Calculated effective electron mass and minimum direct gap of crystals that contain oxygen

We report here the effective electron mass and minimum direct gap of 14 crystals that contain oxygen, each calculated with PBEsol+U in SIESTA 5.4.2. Structural relaxation had been carried out beforehand with PBE.

```
crystal,structure,electron mass (mₑ),minimum direct gap (eV)
ZrHfSi2O8,P2,1.6,3.845
HfPbO3,I4/m,0.4,2.327
ZrHfGe2O8,I-4,0.8,3.885
ZrHfTiO6,P3m1,1.8,2.412
TiTaGaO6,P4_2nm,0.9,1.916
Li8TiGeO8,Amm2,0.8,4.334
PbZrO3,I4/m,0.4,2.310
Li8GePbO8,Amm2,0.6,1.904
KCoO2,I-42d,1.8,1.153
AlInCu2O4,P2/m,0.5,1.171
ZrHfTi2O8,I-4,3.6,3.510
Ti2N2O,Cmc2_1,0.9,2.194
Li8SiGeO8,Amm2,0.6,4.323
LaTiAsO6,P312,0.7,2.854
```

In the present data, effective electron mass and minimum direct gap vary largely independently of each other.

Not all of these crystals are necessarily accessible, since calculations of this kind do not address whether they can be made, and some exist only on paper.